I calculated the mean nearest-neighbour distance and surface energy of 6 films with (100) faces with rev-vdW-DF2, using CP2K, and the table lists the results.

```
crystal	crystal structure	film	mean nearest-neighbour distance (Å)	surface energy (J/m²)
Nb2Mo3(100)	C2/m	6.5 Å	2.629	3.33
SrAlGaS4(100)	P4/nbm	11.0 Å	2.393	0.42
ZrHfO4(100)	Cmmm	10.4 Å	2.017	1.44
Hf2Ta3(100)	C2/m	13.8 Å	2.798	2.14
NbP2(100)	C2/m	15.4 Å	2.442	2.47
WP2(100)	C2/m	3.7 Å	2.438	1.80
```

On the whole, the mean nearest-neighbour distance is larger where the surface energy is higher. The tendency does not hold for Nb2Mo3(100) and Hf2Ta3(100): with 3.33 J/m² the surface energy of Nb2Mo3(100) is higher than the 2.14 J/m² of Hf2Ta3(100), while the mean nearest-neighbour distance of Nb2Mo3(100), 2.629 Å, is smaller than that of Hf2Ta3(100), 2.798 Å.